## Effective electron mass, effective hole mass and band gap of crystals that contain indium

Listed below are the effective electron mass, effective hole mass and band gap of 15 crystals that contain indium. The values were calculated with VASP 6.6.1 at the r2SCAN+D3(BJ) level. All calculations were carried out on structures previously relaxed with r2SCAN. The mean atomic mass is not a calculated result but follows directly from the chemical formula. It is not shown by such calculations that all of these crystals can be produced, and several are known only from theory.

| crystal | structure | electron mass (mₑ) | mean atomic mass (u) | hole mass (mₑ) | band gap (eV) |
|---|---|---|---|---|---|
| MgAlInO4 | Imma | 0.324 | 32.87 | 1.4 | 3.381 |
| InI | Cmcm | 0.253 | 120.86 | 0.3 | 1.524 |
| MgZnGa2In2O8 | Pm | 0.247 | 41.91 | 1.9 | 2.160 |
| AlIn5P6 | Cm | 0.104 | 65.58 | 0.2 | 1.390 |
| Al2Ga2InAs5 | Cm | 0.081 | 68.28 | 0.2 | 1.277 |
| Al2Ga3InAs6 | Pm | 0.076 | 68.96 | 0.2 | 1.034 |
| AlGaInAs3 | Pm | 0.068 | 72.72 | 0.1 | 0.882 |
| Al2GaIn3As6 | Pm | 0.062 | 76.47 | 0.1 | 0.721 |
| In6AsP5 | C222 | 0.062 | 76.56 | 0.1 | 0.865 |
| AlIn2As3 | Pm | 0.057 | 80.23 | 0.1 | 0.756 |
| AlGaInSbAs2 | C2 | 0.053 | 80.52 | 0.1 | 0.520 |
| Ga3In2As4P | R3m | 0.037 | 76.95 | 0.1 | 0.386 |
| AlGaIn4As6 | Cm | 0.035 | 83.79 | 0.1 | 0.455 |
| In3SbP2 | I-4m2 | 0.033 | 88.03 | 0.1 | 0.296 |
| In3As2P | Pmm2 | 0.027 | 87.55 | 0.1 | 0.351 |

The upper end of the effective electron mass range is occupied by MgAlInO4 (0.324 mₑ) and the lower end by In3As2P (0.027 mₑ). A larger effective electron mass is generally accompanied by a larger band gap, although the trend is not strict. An exception is provided by InI and MgZnGa2In2O8: InI has the larger effective electron mass (0.253 mₑ against 0.247 mₑ), yet its band gap is smaller (1.524 eV against 2.160 eV). Averaged over the 10 crystals that contain arsenic, the effective electron mass amounts to 0.056 mₑ. The average over the rest of the table is 0.192 mₑ.